**The maximum zone-centre phonon frequency without LO shift, formation energy and density of crystals that contain lead**

The following table gives calculated values for 9 crystals that contain lead: the maximum zone-centre phonon frequency without LO shift, formation energy and density, obtained with SevenNet-l3i5 in SevenNet 0.13.0. These results do not tell us whether each crystal can actually be made. Some of them are known only from calculations.

| crystal | structure | max. phonon at Γ, no LO shift (cm⁻¹) | formation energy (eV/atom) | density (g/cm³) |
|---|---|---|---|---|
| Li4In2SnPb | R-3m | 245.0 | -0.304 | 5.86 |
| AlPb2BiO6 | Fm-3m | 684.6 | -1.386 | 9.33 |
| ZrSn2Pb3O9 | Amm2 | 711.9 | -1.735 | 8.25 |
| ScNbPb2O6 | P4/mmm | 713.0 | -2.216 | 7.73 |
| LaNbPb2O6 | P4/mmm | 712.2 | -1.900 | 7.49 |
| Mg3Pb3Se2S4 | Cm | 246.2 | -0.891 | 5.73 |
| SrHf2PbO6 | Fm-3m | 820.9 | -2.957 | 8.69 |
| SiGePbO6 | P2 | 1049.2 | -1.577 | 4.06 |
| SrCrPbBiSe6 | F-43m | 225.2 | -0.421 | 5.97 |

As a tendency, a higher maximum zone-centre phonon frequency without LO shift goes with a lower formation energy. A few crystals may depart from it. The trend does not hold for SiGePbO6 and ScNbPb2O6. Although SiGePbO6 has the higher maximum zone-centre phonon frequency without LO shift, 1049.2 cm⁻¹ compared with 713.0 cm⁻¹, its formation energy of -1.577 eV/atom is higher than that of ScNbPb2O6, -2.216 eV/atom. The 6 crystals that contain oxygen have a mean maximum zone-centre phonon frequency without LO shift of 782.0 cm⁻¹. For the others, the mean is 238.8 cm⁻¹.